Computed maximum atomic spin moment, substitution energy and distance to the site's neighbours for selected rhodium-doped crystals

Using VASP with PBEsol, the maximum atomic spin moment, substitution energy and distance to the site's neighbours were calculated for each of 8 rhodium-doped crystals, and the table records the results.

| crystal | crystal structure | defect | max. spin moment of an atom (μB) | substitution energy (eV) | mean distance to neighbours (Å) |
|---|---|---|---|---|---|
| FeCo | CsCl type | Rh-doped, cell of 32 atoms | 2.71 | 0.34 | 2.509 |
| HfO2 | P4_2/nmc | Rh-doped, cell of 24 atoms | 0.65 | 9.90 | 1.974 |
| Si2N2O | Cmc2_1 | Rh-doped, cell of 30 atoms | 0.51 | 7.75 | 1.926 |
| ZnO | wurtzite | Rh-doped, cell of 36 atoms | 2.06 | 4.42 | 2.112 |
| NiO | R-3m | Rh-doped, cell of 28 atoms | 1.27 | 1.81 | 2.088 |
| ZnS | P6_3mc | Rh-doped, cell of 36 atoms | 1.57 | 2.83 | 2.335 |
| Co | Fd-3m | Rh-doped, cell of 24 atoms | 1.79 | −0.27 | 2.714 |
| Al4CoNi3 | P4/mmm | Rh-doped, cell of 32 atoms | 0.20 | −0.80 | 2.513 |

When the crystals were compared by substitution energy and by distance to the site's neighbours, a higher substitution energy was mostly matched by a smaller distance to the site's neighbours. Comparing Rh-doped HfO2 with Rh-doped Si2N2O gave a counterexample. The substitution energy of Rh-doped HfO2, 9.90 eV, was higher than that of Rh-doped Si2N2O, 7.75 eV, whereas its distance to the site's neighbours, 1.974 Å, was larger than the 1.926 Å found for Rh-doped Si2N2O. In this set, the distance to the site's neighbours ranged from 1.926 Å for Rh-doped Si2N2O to 2.714 Å for Rh-doped Co. We treated the defects as neutral and referred their energies to the pure elements as the source and sink of atoms.